We calculated maximum zone-centre phonon frequency without LO shift, density and shear modulus for 7 crystals of space group P4/mmm. The runs used PET-OMAD-S in UPET 0.3.1. Results are in the table. Note on the mass column: it is taken from the formula and was not calculated.

```
crystal     max. phonon at Γ, no LO shift (cm⁻¹)  density (g/cm³)  mean atomic mass (u)  shear modulus (GPa)
HgPtTeSe                                   180.4           11.460                   151                 25.3
Ti3NbAl4                                   318.7            4.492                    43                 64.8
CaLi2HfSn4                                 330.9            6.763                    88                 33.9
TiNbC2                                     620.1            6.522                    41                159.4
CsAu4Se3                                   159.2           10.085                   145                 10.2
NiCu2Hg                                    222.2           12.252                    97                 50.7
Ta2SiC                                     504.2           12.097                   100                 90.0
```

TiNbC2 has the highest maximum zone-centre phonon frequency without LO shift in the table, at 620.1 cm⁻¹. CsAu4Se3 has the lowest, at 159.2 cm⁻¹. Crystals with a higher maximum zone-centre phonon frequency without LO shift mostly have a higher shear modulus as well. An exception: CaLi2HfSn4 has a higher maximum zone-centre phonon frequency without LO shift than Ti3NbAl4 (330.9 cm⁻¹, 318.7 cm⁻¹), but a lower shear modulus (33.9 GPa, 64.8 GPa).